**Calculated distance to the site's neighbours, change in volume per atom and density of states near the Fermi level of point defects in crystals that contain silicon**

The table covers 10 point defects in crystals that contain silicon. Its columns give the distance to the site's neighbours, change in volume per atom and density of states near the Fermi level, as calculated with PBE in CP2K.

| crystal | crystal structure | defect | mean distance to neighbours (Å) | change in volume (%) | DOS within 0.4 eV of the Fermi level (states/eV per atom) |
|---|---|---|---|---|---|
| Si2GeSn | R3m | 25% Sb, −2.4% biaxial strain in the (0001) plane | 2.81 | 1.82 | 0.21 |
| PdPtSi2 | Pmc2_1 | 12.5% Sn, +2.4% biaxial strain in the (010) plane | 2.79 | 2.94 | 0.28 |
| PtSi | Pnma | 12.5% Ge | 2.69 | 1.40 | 0.26 |
| W3MoSi6Ge2 | Imm2 | 16.7% Zn | 2.68 | 1.43 | 0.33 |
| CoPtSi2 | Pmc2_1 | 6.25% In | 2.66 | 2.06 | 0.30 |
| TiSi | Pnma | 12.5% Ge | 2.62 | 1.10 | 0.42 |
| SiSn | R-3m | 25% Al | 2.62 | -6.35 | 0.23 |
| NiPtSi2 | Pmc2_1 | 25% Cu | 2.61 | 1.41 | 0.32 |
| NiSi2 | fluorite | 25% Zn | 2.51 | 7.73 | 0.41 |
| Si2C | P-3m1 | As-doped, cell of 24 atoms | 2.36 | 3.86 | 0.21 |

In this table, the distance to the site's neighbours and the change in volume per atom show no clear relation.